Crystals of space group I-42m that contain selenium: computed lattice parameter a and density

For 11 crystals of space group I-42m that contain selenium we compute the lattice parameter a and density with LDA in GPAW. The table gives the values. We compute the mean atomic mass from the formula rather than from the simulations.

| crystal | a (Å) | mean atomic mass (u) | density (g/cm³) |
|---|---|---|---|
| Mg2AlAgSe4 | 5.866 | 62 | 4.3 |
| Rb2GaInSe4 | 8.048 | 84 | 5.2 |
| Zn2AlAgSe4 | 5.680 | 73 | 5.4 |
| Ga4GeSb2Se | 5.878 | 84 | 5.5 |
| In4GeSb2Se | 6.257 | 107 | 5.8 |
| ZnCu2GeSe4 | 5.498 | 73 | 5.8 |
| Cu3AsSe4 | 5.483 | 73 | 5.9 |
| CdCu2SnSe4 | 5.736 | 84 | 6.0 |
| Cu2HgSnSe4 | 5.754 | 95 | 6.8 |
| AlAgHg2Se4 | 5.948 | 106 | 6.9 |
| Au2HgSiSe4 | 5.859 | 117 | 8.0 |

- In most cases a higher density comes with a higher mean atomic mass.
- A case that does not fit is the comparison of ZnCu2GeSe4 (density 5.8 g/cm³, mean atomic mass 73 u) with Rb2GaInSe4 (density 5.2 g/cm³, mean atomic mass 84 u), where the higher density is accompanied by a lower mean atomic mass.
- Although Rb2GaInSe4 has the heavier atoms, its density is lower than that of ZnCu2GeSe4. Each atom in Rb2GaInSe4 occupies 27.0 Å³, compared with 20.7 Å³ in ZnCu2GeSe4, and this larger volume outweighs the extra mass.
- The density is highest for Au2HgSiSe4, at 8.0 g/cm³, and lowest for Mg2AlAgSe4, at 4.3 g/cm³.
- Grouping the 3 crystals that contain mercury gives a mean density of 7.2 g/cm³. Outside this group the mean is 5.5 g/cm³.
- Close values of the density (5.8 g/cm³ for In4GeSb2Se, 5.9 g/cm³ for Cu3AsSe4) do not bring close values of the mean atomic mass, which are 107 u and 73 u.